## Formation energy, Debye temperature, longitudinal speed of sound and estimated Vickers hardness calculated for crystals of space group Pmm2

What follows is a table of 7 crystals of space group Pmm2. The formation energy, Debye temperature, longitudinal speed of sound and estimated Vickers hardness given for each were calculated in UPET with PET-MAD-S 1.6.

```
crystal      formation energy (eV/atom)  elastic Debye temperature (K)  longitudinal speed of sound (km/s)  estimated Vickers hardness (GPa)
AlInSbP                          -0.322                          275.3                                4.60                              4.21
SiGeSn2                           0.119                          260.4                                4.27                              4.31
Al2In2SbAs3                      -0.400                          271.0                                4.47                              4.38
Al3GaSb2As2                      -0.379                          309.3                                4.87                              5.03
Al2In4AsP5                       -0.469                          326.5                                5.18                              5.19
Si5Ge2C5                          0.371                          693.5                                8.56                             13.75
Si3SnC4                           0.008                          844.8                                9.40                             23.00
```

The longitudinal speed of sound and the formation energy do not appear to be related in any clear way for these crystals.